**Density and mean nearest-neighbour distance for crystals that contain gallium**

Calculations with AM05 in VASP supplied the density and mean nearest-neighbour distance shown here for 9 crystals that contain gallium. Only the formula is needed for the mean atomic mass, so it is not a result of the calculations.

| crystal | density (g/cm³) | mean atomic mass (u) | mean nearest-neighbour distance (Å) |
|---|---|---|---|
| GaAlN2 (P3m1) | 4.7 | 31.2 | 1.909 |
| GaAlN2 (I-42d) | 4.7 | 31.2 | 1.906 |
| Sc3GaN4 (R-3m) | 5.0 | 32.6 | 2.197 |
| Al2GaInN4 (Cm) | 5.1 | 36.8 | 1.928 |
| Al2GaB3Sb6 (P3m1) | 5.3 | 73.9 | 2.400 |
| Ga3SbAs2 (I-4m2) | 5.4 | 80.1 | 2.503 |
| Ti3Ga (P6_3/mmc) | 5.6 | 53.3 | 2.758 |
| Sc3Al3Ga2Pt (P-62m) | 5.9 | 61.1 | 2.654 |
| AlGaAu2S4 (I-4) | 6.2 | 77.4 | 2.328 |

As a rule, though not always, the entries with a larger mean nearest-neighbour distance also show a higher density. Ga3SbAs2 and AlGaAu2S4 run against this tendency: Ga3SbAs2 has the larger mean nearest-neighbour distance of the two (2.503 Å against 2.328 Å), yet its density is lower (5.4 g/cm³ against 6.2 g/cm³). Among all entries, Ti3Ga shows the largest mean nearest-neighbour distance (2.758 Å) and GaAlN2 (I-42d) the smallest (1.906 Å). Not all of these crystals need be makeable, and calculations of this kind do not decide that. Some exist only on paper.